**Crystals of space group P6_3/mmc that contain chlorine: net spin moment per atom, lattice parameter c and mean nearest-neighbour distance**

This table gives net spin moment per atom, lattice parameter c and mean nearest-neighbour distance for 6 crystals of space group P6_3/mmc that contain chlorine. They were computed in VASP at the r2SCAN level. The column of mean atomic mass is derived from the formula alone and involves no calculation.

| crystal | net moment per atom (μB) | c (Å) | mean atomic mass (u) | mean nearest-neighbour distance (Å) |
|---|---|---|---|---|
| RbVCl3 | 0.60 | 6.16 | 49 | 2.6951 |
| RbFeCl3 | 0.80 | 5.87 | 50 | 2.6894 |
| CsCoCl3 | 0.60 | 5.98 | 60 | 2.6833 |
| CsNiCl3 | 0.40 | 5.93 | 60 | 2.6489 |
| RbCuCl3 | 0.20 | 5.87 | 51 | 2.6363 |
| RbNiCl3 | 0.40 | 5.89 | 50 | 2.6200 |

The net spin moment per atom and the mean nearest-neighbour distance tend to rise together: a larger net spin moment per atom usually goes with a larger mean nearest-neighbour distance. Compare RbFeCl3 and RbVCl3: the net spin moment per atom is 0.80 μB for RbFeCl3 and 0.60 μB for RbVCl3, while the mean nearest-neighbour distance is 2.6894 Å and 2.6951 Å. So the crystal with the larger net spin moment per atom here has the smaller mean nearest-neighbour distance.